Crystals of space group P4/mmm: net spin moment per atom, degree of spin polarisation near the Fermi level and mean nearest-neighbour distance

The net spin moment per atom, degree of spin polarisation near the Fermi level and mean nearest-neighbour distance were calculated for 8 crystals of space group P4/mmm. The method is rVV10. The program is the unnamed code.

```
crystal    net moment per atom (μB)  degree of spin polarisation (%)  mean nearest-neighbour distance (Å)
Sr2TiRuO6                      0.07                               22                               2.1267
Al2CoAg                        0.13                               13                               2.5766
CsLiCuF4                       0.14                               99                               2.1648
Ba2TiRuO6                      0.08                               20                               2.1732
Ca2TiRuO6                      0.07                               25                               2.0935
CoHgPb2O4                      0.20                               50                               2.2143
CsLiCoF4                       0.43                              100                               2.1812
TiRuPb2O6                      0.10                               21                               2.1436
```

The mean nearest-neighbour distance ranges from 2.0935 Å for Ca2TiRuO6 to 2.5766 Å for Al2CoAg. The net spin moment per atom and the mean nearest-neighbour distance tend to rise together. A larger net spin moment per atom mostly goes with a larger mean nearest-neighbour distance. The tendency does not hold for CsLiCoF4 and Al2CoAg. The net spin moment per atom of CsLiCoF4 is larger (0.43 μB, against 0.13 μB for Al2CoAg). Its mean nearest-neighbour distance is smaller (2.1812 Å, against 2.5766 Å). Consider Ca2TiRuO6 2.0935 Å, Sr2TiRuO6 2.1267 Å, Ba2TiRuO6 2.1732 Å. One element goes down a group from each crystal to the next. The mean nearest-neighbour distance rises every time.